## Longitudinal speed of sound, elastic constant C12 and elastic constant C13 of crystals that contain cadmium

All values of longitudinal speed of sound, elastic constant C12 and elastic constant C13 in this table come from MACE-MPA-0 calculations performed with MACE on 16 crystals that contain cadmium.

```
crystal	structure	longitudinal speed of sound (km/s)	C12 (GPa)	C13 (GPa)
NaCdSi	P4/nmm	3.711	13	27
CdHg4S5	I-4m2	3.227	28	44
MgCdHg8Se10	P3m1	2.878	35	26
Zn5CdSe4S2	R3	4.281	44	33
Be2Cd4Se3S3	P3m1	4.096	45	38
Cd4SnS5	R-3m	4.302	50	52
HoGa3Cd2Co	P-4m2	3.955	52	54
MgZnCd2O4	P-4m2	5.084	56	93
Cd2GeO4	I-42d	4.056	71	63
MnCdO2	R3m	4.646	75	68
Zn4CdO5	R3m	5.309	86	81
Ti3Cd2O8	R-3m	6.427	106	87
ZrCdO3	R-3	5.541	131	84
ZnCdGePbO6	R3	4.989	135	82
CdAl2O4	R3m	6.402	139	55
Mn2CdSnO6	R3	6.049	154	105
```

With 154 GPa, Mn2CdSnO6 shows the highest elastic constant C12 in the table, while the lowest elastic constant C12, 13 GPa, belongs to NaCdSi. In most cases, a higher longitudinal speed of sound goes together with a higher elastic constant C12. An exception is Zn5CdSe4S2: its longitudinal speed of sound (4.281 km/s) is higher than that of HoGa3Cd2Co (3.955 km/s), yet its elastic constant C12, 44 GPa, is lower than that of HoGa3Cd2Co (52 GPa). Despite nearly equal longitudinal speed of sound (5.084 km/s for MgZnCd2O4, 4.989 km/s for ZnCdGePbO6), these two crystals differ clearly in elastic constant C12 (56 GPa and 135 GPa). A mean elastic constant C12 of 106 GPa is found for the 9 entries that contain oxygen, while the remaining entries give 38 GPa.

From calculations of this kind alone, it is not clear that all of these crystals can be made, and some exist only on paper.